The table lists the work function and density of states near the Fermi level of 8 films that contain sulfur, calculated with LDA in CP2K. The calculations were carried out on structures relaxed with r2SCAN.

```
crystal         crystal structure    film  work function (eV)  DOS within 0.2 eV of the Fermi level (states/eV per atom)
ZrS(10-10)              NiAs type   8.7 Å                3.88                                                        0.9
YTi2S4I(101)               P4/mmm   4.1 Å                4.81                                                        0.9
TlNi2S2(101)               I4/mmm   7.1 Å                4.84                                                        0.9
NiSbS(001)                  P2_13   8.8 Å                4.76                                                        0.5
CuAsS(001)                   Pnma  10.7 Å                4.92                                                        0.4
Cd3SeS2(11-20)              P-3m1   5.8 Å                5.24                                                        0.4
ZnAsS(010)                   Pnma   5.5 Å                4.91                                                        0.4
Cd5Se4S(100)                 Immm   7.9 Å                5.23                                                        0.1
```

Crystals with a higher density of states near the Fermi level mostly showed a smaller work function. One deviation concerned TlNi2S2(101) and NiSbS(001). Although TlNi2S2(101) had the higher density of states near the Fermi level, with 0.9 states/eV per atom against 0.5 states/eV per atom, its work function (4.84 eV) was larger than that of NiSbS(001) (4.76 eV). Among these crystals, the work function was largest for Cd3SeS2(11-20), with 5.24 eV, and smallest for ZrS(10-10), with 3.88 eV.